Formation energy and mean nearest-neighbour distance of crystals of space group R-3m

The table below lists the formation energy and mean nearest-neighbour distance of 19 crystals of space group R-3m, all calculated with PET-OMat-S in UPET 0.3.1.

<table>
<tr><th>crystal</th><th>formation energy (eV/atom)</th><th>mean nearest-neighbour distance (Å)</th></tr>
<tr><td>NaLuS2</td><td>−1.86</td><td>2.7505</td></tr>
<tr><td>MgSiN2</td><td>−0.95</td><td>1.9972</td></tr>
<tr><td>KInS2</td><td>−0.90</td><td>2.8144</td></tr>
<tr><td>MgSnSe2</td><td>−0.79</td><td>2.8570</td></tr>
<tr><td>Ti4WC5</td><td>−0.72</td><td>2.1639</td></tr>
<tr><td>Pb2SeS</td><td>−0.56</td><td>3.0369</td></tr>
<tr><td>Mg6AsP3</td><td>−0.48</td><td>2.6086</td></tr>
<tr><td>Al3Pt</td><td>−0.41</td><td>2.6599</td></tr>
<tr><td>Rh4SbAs</td><td>−0.37</td><td>2.4943</td></tr>
<tr><td>Cd2TeS</td><td>−0.35</td><td>2.8666</td></tr>
<tr><td>YGa4N5</td><td>−0.30</td><td>2.1907</td></tr>
<tr><td>Al2Cu5Pt</td><td>−0.27</td><td>2.4992</td></tr>
<tr><td>TaMoC2</td><td>−0.26</td><td>2.2118</td></tr>
<tr><td>TaWC2</td><td>−0.19</td><td>2.2085</td></tr>
<tr><td>AgBiTe2</td><td>−0.14</td><td>3.0688</td></tr>
<tr><td>AlNi2Cu4Pt</td><td>−0.14</td><td>2.4838</td></tr>
<tr><td>In2AsP</td><td>−0.01</td><td>2.7962</td></tr>
<tr><td>Mn2Fe3Co3</td><td>0.02</td><td>2.4587</td></tr>
<tr><td>WMoC2</td><td>0.18</td><td>2.1843</td></tr>
</table>

Of all the crystals here, NaLuS2 has the lowest formation energy, −1.86 eV/atom, and WMoC2 the highest, 0.18 eV/atom. Sorting by formation energy tells little about mean nearest-neighbour distance. The two look unrelated in this set. 4 of the crystals contain sulfur. Their formation energy averages −0.92 eV/atom, while the others come to −0.32 eV/atom.